### Calculated mean nearest-neighbour distance, density, lattice parameter c and formation energy of crystals of the NiAs type

Calculations with PET-MAD-S 1.6, carried out in UPET, provide the mean nearest-neighbour distance, density, lattice parameter c and formation energy of the 10 crystals of the NiAs type listed in the table below.

| crystal | mean nearest-neighbour distance (Å) | density (g/cm³) | c (Å) | formation energy (eV/atom) |
|---|---|---|---|---|
| InSb | 3.058 | 6.87 | 7.225 | 0.00 |
| NaCl | 2.831 | 2.15 | 7.000 | −2.04 |
| NbP | 2.543 | 6.45 | 6.688 | −1.05 |
| TiGe | 2.627 | 5.60 | 6.672 | −0.46 |
| TaP | 2.526 | 11.27 | 6.654 | −0.96 |
| ScSe | 2.748 | 4.98 | 6.634 | −1.82 |
| GaAs | 2.678 | 6.26 | 6.384 | 0.01 |
| VP | 2.385 | 5.12 | 6.134 | −0.90 |
| HfC | 2.369 | 11.95 | 5.769 | −0.57 |
| SiC | 2.027 | 4.00 | 4.759 | 0.54 |

As a general tendency, rather than a rule, the crystals with a larger mean nearest-neighbour distance are also those with a larger lattice parameter c. Compared with NbP, ScSe has the larger mean nearest-neighbour distance (2.748 Å against 2.543 Å) and nevertheless the smaller lattice parameter c (6.634 Å against 6.688 Å), contrary to the tendency.